The formation energy and maximum atomic spin moment of crystals that contain lanthanum

The formation energy and maximum atomic spin moment of 18 crystals that contain lanthanum are shown below. They were computed with VASP at the PBEsol level.

```
crystal     structure  formation energy (eV/atom)  max. spin moment of an atom (μB)
LaCeO3           P3m1                     -3.4156                             0.840
La3TiAl2O9       Cmmm                     -3.3831                             0.615
LaEuP2O8        I-4m2                     -2.9767                             6.025
La2AlFeO6        C2/m                     -2.9380                             3.957
La2FeO4          Fmmm                     -2.7232                             3.228
LaAl2FeO6       I-42m                     -2.6475                             3.895
KLaTaFeO6       F-43m                     -2.5242                             3.824
LaAl2FeO6       Fm-3m                     -2.4783                             3.774
LaNd3S4         Pm-3m                     -2.2474                             3.157
LaMnPS         P4/nmm                     -1.1312                             1.609
LaCoPtSi2       I-4m2                     -0.9306                             0.834
LaCoPdSi2       I-4m2                     -0.8295                             0.946
LaMnRuSi2       I-4m2                     -0.7259                             2.520
LaFePdGe2        F222                     -0.6726                             2.134
LaCoAs3          C2/m                     -0.3490                             0.450
LaTbCo4         F-43m                     -0.1386                             5.729
Li3LaMn2       P6/mmm                      0.3693                             3.449
LaGdP12         Fm-3m                      0.6974                             6.431
```

The formation energy does not follow the maximum atomic spin moment in any clear way here.

These calculations do not tell whether each crystal can be made. Some are known only on paper.